Calculated minimum direct gap, formation energy and volume per atom of crystals that contain indium

The following minimum direct gap, formation energy and volume per atom of 10 crystals that contain indium come from calculations I ran in VASP with LAK.

| crystal | structure | minimum direct gap (eV) | formation energy (eV/atom) | volume per atom (Å³) |
|---|---|---|---|---|
| AlIn4As5 | R3m | 0.6 | -0.46 | 28.642 |
| Al3InSbAs3 | Ima2 | 1.2 | -0.43 | 26.745 |
| InBSbP | P3m1 | 0.8 | 0.03 | 22.816 |
| LiInS2 | R-3m | 2.7 | -1.15 | 19.397 |
| Ba3In2O5F2 | I4/mmm | 3.4 | -2.89 | 17.143 |
| Ba2TaInO6 | Fm-3m | 4.9 | -3.07 | 14.728 |
| InAlN2 | P3m1 | 1.6 | -0.75 | 13.249 |
| Al2GaInN4 | Cm | 2.4 | -0.93 | 12.170 |
| AlIn3N4 | R-3m | 1.5 | -0.19 | 11.801 |
| Sc2AlInO6 | R3 | 4.7 | -3.21 | 11.376 |

On the whole, the minimum direct gap falls as the formation energy rises, though not for every pair. The tendency does not hold for AlIn3N4 and AlIn4As5. Although AlIn3N4 has the higher formation energy, -0.19 eV/atom compared with -0.46 eV/atom, its minimum direct gap of 1.5 eV is larger than the 0.6 eV of AlIn4As5. Mean formation energy: -3.06 eV/atom for the 3 crystals that contain oxygen, -0.55 eV/atom for the rest. The formation energy ranges from -3.21 eV/atom for Sc2AlInO6 to 0.03 eV/atom for InBSbP.